Work function, density of states near the Fermi level and net spin moment per atom across films that contain nickel

This page collects the calculated work function, density of states near the Fermi level and net spin moment per atom of 9 films that contain nickel, obtained with vdW-DF in SIESTA. The geometries used here were relaxed with PBEsol beforehand.

| crystal | crystal structure | film | work function (eV) | DOS within 0.2 eV of the Fermi level (states/eV per atom) | net moment per atom (μB) |
|---|---|---|---|---|---|
| Ni2Pd(001) | C2/c | 6.3 Å | 5.0 | 1.78 | 0.60 |
| CoNi6(100) | C2/m | 9.9 Å | 4.3 | 1.41 | 0.80 |
| CoNi2(0001) | CdI2 type | 18.0 Å | 4.6 | 1.23 | 1.00 |
| CoNiB(110) | Fmmm | 7.1 Å | 4.6 | 0.98 | 0.31 |
| CoNiRu(010) | P2_1/m | 5.1 Å | 4.2 | 1.63 | 0.68 |
| Fe3Ni(111) | Cu3Au type | 6.0 Å | 4.8 | 1.10 | 2.17 |
| AlFeNi2(110) | – | 8 Å, Fe at the surface | 4.3 | 0.89 | 0.89 |
| Al2FeNi3(110) | – | 12 Å, Fe at the surface | 4.4 | 0.65 | 0.59 |
| MnNi3(311) | Cu3Au type | 5.3 Å | 4.0 | 1.25 | 1.36 |

No clear trend connects work function with net spin moment per atom in this table.